Table of calculated densities of states near the Fermi level for crystals of space group R-3c

The table below lists the densities of states near the Fermi level of 7 crystals of space group R-3c, calculated at the PBE level with FLEUR. Prior to these calculations, all structures were relaxed with PBEsol. The column of mean atomic masses is derived from the formulas and is not a result of the calculations.

```
crystal  DOS within 0.2 eV of the Fermi level (states/eV per atom)  mean atomic mass (u)
Li2I3                                                         0.97                 78.92
NaMoO3                                                        0.22                 33.39
Li2Br3                                                        1.04                 50.72
Li2Cl3                                                        1.10                 24.05
InFeO3                                                        0.60                 43.73
Fe2O3                                                         0.76                 31.94
LaFeO3                                                        0.54                 48.55
```

The highest density of states near the Fermi level in the table is found for Li2Cl3, at 1.10 states/eV per atom, and the lowest for NaMoO3, at 0.22 states/eV per atom. No systematic connection between the mean atomic mass and the density of states near the Fermi level is apparent in these data. A mean density of states near the Fermi level of 0.53 states/eV per atom is found for the 4 crystals that contain oxygen, against 1.04 states/eV per atom for the remaining crystals. Replacing one element by its heavier group neighbour lowers the density of states near the Fermi level at each step of the series Li2Cl3 1.10 states/eV per atom, Li2Br3 1.04 states/eV per atom, Li2I3 0.97 states/eV per atom.